# Formation energies of crystals of space group Cm

The values below are calculated, not measured. They give the formation energies of 16 crystals of space group Cm, from PBEsol runs in GPAW. The mean atomic mass is not a calculated result. It follows from the formula.

| crystal | mean atomic mass (u) | formation energy (eV/atom) |
|---|---|---|
| In4Te2SeS | 103.2 | −0.321 |
| BaSrAs2O6 | 47.1 | −1.992 |
| Ni8Si5Ge3 | 51.7 | −0.493 |
| NbMo2Si5Ge | 55.3 | −0.520 |
| ZrHfTi2Si8 | 49.2 | −0.678 |
| CsK3SeS5 | 48.9 | −0.842 |
| V4AlPd2Bi | 81.6 | −0.042 |
| Ni7PtSi8 | 51.9 | −0.592 |
| Na4Se5S | 51.9 | −0.643 |
| SiGe8SnC2 | 62.7 | 0.350 |
| In2Sb2Te5Se | 119.0 | −0.200 |
| Ge7C | 65.1 | 0.274 |
| Ga6Bi5Sb | 132.1 | 0.004 |
| GeSnSb2Te3Se2 | 108.4 | −0.162 |
| Ge4Se3S5 | 57.3 | −0.228 |
| Tl2CdSnSb4 | 140.9 | 0.088 |

In most cases, a crystal with a higher formation energy also has a higher mean atomic mass. This is a tendency, not a law. Compare SiGe8SnC2 and In2Sb2Te5Se: formation energy 0.350 eV/atom and −0.200 eV/atom, mean atomic mass 62.7 u and 119.0 u. Here the crystal with the higher formation energy has the lower mean atomic mass, against the trend. The formation energy ranges from −1.992 eV/atom for BaSrAs2O6 to 0.350 eV/atom for SiGe8SnC2.